**The minimum direct gaps of crystals that contain indium**

In the table that follows, 10 crystals that contain indium are listed together with their minimum direct gaps, as calculated with HSEsol in VASP 6.6.1. All calculations were performed on structures that had been relaxed with PBEsol beforehand. The mean atomic mass is included for comparison. It is obtained from the formula rather than from the calculations. Not all of the crystals considered here are necessarily accessible in practice. Calculations of this kind do not decide that question, and some of the crystals exist only on paper.

```
crystal            minimum direct gap (eV)  mean atomic mass (u)
ScAl2InO6 (R3)                        5.16                 30.97
ScInN2 (P-4m2)                        2.98                 46.95
Al2InP3 (P3m1)                        2.73                 43.62
InCuO2 (P6_3/mmc)                     2.61                 52.59
AlIn2N3 (Immm)                        2.27                 49.77
In2Ag2GeS6 (Cc)                       1.85                 64.58
YScInN3 (I4mm)                        1.65                 48.45
InBr (Cmcm)                           1.40                 97.36
GaInN2 (R3m)                          1.23                 53.14
AlGaInSb3 (P3m1)                      0.55                 96.13
```

The largest minimum direct gap in the table is found for ScAl2InO6 (5.16 eV), and the smallest minimum direct gap for AlGaInSb3 (0.55 eV). Crystals with a higher mean atomic mass tend to have a smaller minimum direct gap. The tendency does not hold for InCuO2 and YScInN3. Here InCuO2 has the higher mean atomic mass (52.59 u, against 48.45 u for YScInN3), but its minimum direct gap, 2.61 eV, is larger than the 1.65 eV found for YScInN3.